The following values of ionisation energy, band gap and electron affinity were obtained by calculation for 7 films with (100) faces. All calculations used PBE+D3 as implemented in VASP. Structural relaxation had been carried out earlier with PBE, not with the method of these calculations.

```
crystal         crystal structure    film  ionisation energy (eV)  band gap (eV)  electron affinity (eV)
Si2PbC3(100)                 Imm2   6.5 Å                     5.0            0.3                     4.7
Al2AsP(100)                 P-4m2  17.9 Å                     5.4            1.0                     4.4
AlGaInAs3(100)               Imm2   8.3 Å                     5.0            1.0                     3.9
GaCuS2(100)                Pmn2_1   3.8 Å                     5.2            1.1                     4.0
Mg2SnO4(100)                 Pbam   5.2 Å                     6.6            2.0                     4.6
SrI2(100)                    Pnma   6.3 Å                     6.4            4.0                     2.4
SiO2(100)                P4_12_12   5.1 Å                     8.5            5.6                     3.0
```

In general, the electron affinity is smaller where the band gap is larger. An exception is found in Mg2SnO4(100) and AlGaInAs3(100): the band gap of Mg2SnO4(100) is larger (2.0 eV against 1.0 eV), but its electron affinity of 4.6 eV is larger than the 3.9 eV of AlGaInAs3(100).